The table below lists lattice parameter c, formation energy, volume per atom and minimum optical phonon frequency for 10 crystals of space group C2, calculated with PBEsol in CP2K.

```
crystal	c (Å)	formation energy (eV/atom)	volume per atom (Å³)	min. optical phonon at Γ (cm⁻¹)
ZnAu2SiSe2S2	5.6326	-0.27	21.8	39
ZnAg2SiSe2S2	5.4214	-0.39	22.0	47
AlGaCu2Te2Se2	5.8375	-0.40	24.6	63
V2Si3Ge	4.8107	-0.43	13.0	161
ZnCu2SiSe2S2	5.3797	-0.47	19.4	68
Hf2Si3Ge	5.1367	-0.58	16.3	119
HfSnSe2S2	5.6886	-0.64	29.1	34
Li2ZnSiSe2S2	5.3302	-0.90	20.6	74
HfTiSe2S2	5.6379	-1.01	27.5	47
ZrHfSe2S2	5.7824	-1.09	29.9	44
```

- Among these crystals the minimum optical phonon frequency is highest for V2Si3Ge (161 cm⁻¹) and lowest for HfSnSe2S2 (34 cm⁻¹).
- In general, the volume per atom is smaller where the minimum optical phonon frequency is higher.
- Against the tendency, HfTiSe2S2 shows a higher minimum optical phonon frequency than ZnAu2SiSe2S2 (47 cm⁻¹ against 39 cm⁻¹) together with a larger volume per atom (27.5 Å³ against 21.8 Å³).
- The mean minimum optical phonon frequency is 50 cm⁻¹ among the 7 crystals that contain sulfur and 114 cm⁻¹ among the remainder.